We ran r2SCAN+rVV10 calculations in the unnamed plane-wave code for 13 crystals that contain oxygen. The table shows the resulting band gaps. The structures were relaxed beforehand with rVV10. Unlike the other columns, the mean atomic mass follows directly from the formula. Some of these crystals exist only on paper. The calculations do not show whether they can all be made.

| crystal | mean atomic mass (u) | band gap (eV) |
|---|---|---|
| TiCrBr2O2 (Pmm2) | 48.61 | 0.00 |
| CdSnO2 (Cm) | 65.78 | 0.92 |
| GeO (Cmc2_1) | 44.31 | 2.12 |
| GeSnO2 (P4/nmm) | 55.83 | 0.86 |
| GeSnO2 (Cm) | 55.83 | 1.73 |
| CuO (Cmce) | 39.77 | 0.00 |
| LiCoH4O4 (P-1) | 13.39 | 1.95 |
| TiCrCl2O2 (Pmm2) | 33.79 | 0.00 |
| Hg2TeO3 (Pma2) | 96.13 | 2.05 |
| PbO (P4/nmm) | 111.60 | 1.92 |
| GePbO2 (P4/nmm) | 77.96 | 1.49 |
| SnPbO2 (Cm) | 89.48 | 1.65 |
| GeSnO4 (P-3m1) | 42.56 | 1.90 |

Knowing the mean atomic mass of a crystal here does not tell much about its band gap.